Calculated distance to the site's neighbours and change in volume per atom of point defects in crystals that contain titanium

Below are calculated values for 9 point defects in crystals that contain titanium. The table gives the distance to the site's neighbours and change in volume per atom, computed with PBE in GPAW.

| crystal | crystal structure | defect | mean distance to neighbours (Å) | change in volume (%) |
|---|---|---|---|---|
| Ti2Ta2NbC5 | C2/m | 20% B | 2.2494 | 1.83 |
| Ti2Si3C5 | P3m1 | In-doped, cell of 30 atoms | 2.2034 | 1.65 |
| Ti3TaSi4 | Pmmm | 6.25% As | 2.8685 | 1.25 |
| HfTi3Si4 | Pm | 12.5% Ge | 2.6562 | 1.00 |
| TiSiGe | Imm2 | 11.1% Al | 2.7921 | 0.18 |
| Ti3Nb3Al2C4 | P-3m1 | 25% Zn | 2.9986 | 0.03 |
| TiNbSiGe | Pmmm | 25% Ta | 2.8582 | -0.08 |
| ZrTiSi2 | Pmn2_1 | 25% Hf, −3% biaxial strain in the (001) plane | 2.7376 | -0.20 |
| Hf3TiN4 | Cmmm | 16.7% W | 2.2387 | -1.94 |

Ti3Nb3Al2C4 with 25% Zn has the largest distance to the site's neighbours in the table, 2.9986 Å. In-doped Ti2Si3C5 has the smallest, 2.2034 Å. Across these crystals, the distance to the site's neighbours says little about the change in volume per atom. Ti2Ta2NbC5 with 20% B and Hf3TiN4 with 16.7% W have nearly the same distance to the site's neighbours, 2.2494 Å and 2.2387 Å. Their changes in volume per atom differ clearly, with 1.83 % against -1.94 %.